Listed here are the change in volume per atom, substitution energy and distance to the site's neighbours of 8 point defects in crystals that contain boron, each value calculated with r2SCAN in the unnamed code.

| crystal | crystal structure | defect | change in volume (%) | substitution energy (eV) | mean distance to neighbours (Å) |
|---|---|---|---|---|---|
| Th3B2C3 | P2/m | S-doped, cell of 32 atoms | 0.294 | -0.831 | 1.75 |
| B2PN | P3m1 | Si-doped, cell of 36 atoms | -0.088 | 1.760 | 1.93 |
| Al3BAs4 | P3m1 | C-doped, cell of 32 atoms | -4.630 | 1.384 | 1.99 |
| Mg3BN3 | P6_3/mmc | As-doped, cell of 56 atoms | 3.989 | 3.110 | 2.37 |
| W2B | I4/mcm | Ga-doped, cell of 24 atoms | 2.996 | 2.373 | 2.48 |
| Sc3InB | Pm-3m | Ga-doped, cell of 35 atoms | 3.154 | 1.399 | 2.55 |
| CaB3C3 | R3m | Ce-doped, cell of 28 atoms | -0.235 | -1.211 | 2.73 |
| LaBC | I4mm | Ba-doped, cell of 24 atoms | 2.279 | 2.142 | 3.07 |

- Where the change in volume per atom is larger, the substitution energy tends to be higher too.
- The tendency does not hold for Ga-doped Sc3InB and Ba-doped LaBC. The change in volume per atom of Ga-doped Sc3InB is larger (3.154 % against 2.279 %), but its substitution energy (1.399 eV) is lower than that of Ba-doped LaBC (2.142 eV).
- The change in volume per atom ranges from -4.630 % for C-doped Al3BAs4 to 3.989 % for As-doped Mg3BN3.

For the neutral defects listed, the energies are relative to the pure elements, with which atoms are exchanged.